This table covers 11 films with (100) faces that contain oxygen. The electron affinity, ionisation energy and minimum direct gap shown for each were calculated with HSE06@PBE, with GPAW as the code. Before these calculations, all structures were relaxed with PBEsol.

| crystal | crystal structure | film | electron affinity (eV) | ionisation energy (eV) | minimum direct gap (eV) |
|---|---|---|---|---|---|
| Nb2O5(100) | C2/m | 19.3 Å | 3.7 | 7.004 | 3.96 |
| Li2CdSiO4(100) | C2/m | 9.6 Å | 0.8 | 4.203 | 3.49 |
| HfGeO4(100) | Cmmm | 6.5 Å | 5.9 | 9.351 | 3.41 |
| HfO2(100) | – | 9 Å, Hf at the surface | 1.4 | 6.243 | 4.95 |
| ZrO2(100) | – | 9 Å, Zr at the surface | 1.4 | 6.272 | 4.97 |
| Mg2SnO4(100) | Pbam | 7.8 Å | 4.5 | 7.874 | 3.53 |
| CsRbO2(100) | Imm2 | 6.3 Å | 1.1 | 3.244 | 2.15 |
| ZnSiO3(100) | C2/m | 11.8 Å | 4.5 | 7.785 | 3.31 |
| GaPO4(100) | I-4 | 7.4 Å | 4.9 | 9.930 | 5.06 |
| SnO2(100) | P4_2/mnm | 9.5 Å | 6.3 | 9.404 | 3.15 |
| MgGeO3(100) | Pnma | 10.3 Å | 4.0 | 7.726 | 3.77 |

Broadly speaking, the crystals whose ionisation energy is higher are also the ones whose electron affinity is larger. One exception is Li2CdSiO4(100) compared with CsRbO2(100): Li2CdSiO4(100) has the higher ionisation energy of the two (4.203 eV against 3.244 eV), yet its electron affinity is smaller (0.8 eV against 1.1 eV). The highest ionisation energy in the table belongs to GaPO4(100) (9.930 eV), and the lowest to CsRbO2(100) (3.244 eV).